# Calculated volume per atom, formation energy and density of states near the Fermi level of crystals of space group R-3m

Using CP2K with LDA, we calculated the volume per atom, formation energy and density of states near the Fermi level of 9 crystals of space group R-3m. Here are the numbers. We list the mean atomic mass for reference. It is taken from the formula rather than computed.

```
crystal   mean atomic mass (u)  volume per atom (Å³)  formation energy (eV/atom)  DOS within 0.2 eV of the Fermi level (states/eV per atom)
CoNiSi4                  38.33                12.327                       -0.49                                                        0.2
Zr5C2N3                  52.22                11.935                       -1.75                                                        0.2
CoNiGe4                  68.02                14.355                       -0.15                                                        0.3
Al2Te2Se                 77.63                24.590                       -0.49                                                        0.3
Zn2TeSe                  84.33                20.087                       -0.28                                                        0.3
Cd4SnSe5                 96.32                22.557                       -0.45                                                        0.1
CoNiSn4                  98.74                18.778                       -0.06                                                        0.4
AgSn                    113.29                20.636                        0.10                                                        0.3
Cd4SnTe5                120.63                27.251                       -0.28                                                        0.2
```

On the whole, the formation energy goes up with the mean atomic mass: where the mean atomic mass is higher, the formation energy is mostly higher too. For Cd4SnSe5 against CoNiGe4 it works the other way: the higher mean atomic mass belongs to Cd4SnSe5 (96.32 u against 68.02 u), but the formation energy of Cd4SnSe5 is lower (-0.45 eV/atom against -0.15 eV/atom).